The table below lists the transverse speed of sound and Young's modulus of 6 crystals that contain silicon, all calculated with RPBE in SIESTA 5.4.2.

| crystal | structure | transverse speed of sound (km/s) | Young's modulus (GPa) |
|---|---|---|---|
| SiO2 | rutile | 6.96 | 471 |
| SiC | zinc blende | 7.81 | 439 |
| NiSi2 | fluorite | 3.15 | 123 |
| SiO2 | P3_221 | 4.08 | 93 |
| SiO2 | P3_121 | 4.07 | 93 |
| SiGe2Sn | P-4m2 | 2.88 | 90 |

Of all the crystals here, SiO2 (rutile) has the highest Young's modulus (471 GPa), while SiGe2Sn has the lowest (90 GPa). On the whole, the Young's modulus rises along with the transverse speed of sound: where the transverse speed of sound is higher, the Young's modulus is usually higher too. Contrary to this tendency, SiO2 (P3_221) has a higher transverse speed of sound than NiSi2 (4.08 km/s against 3.15 km/s), while its Young's modulus is lower (93 GPa against 123 GPa).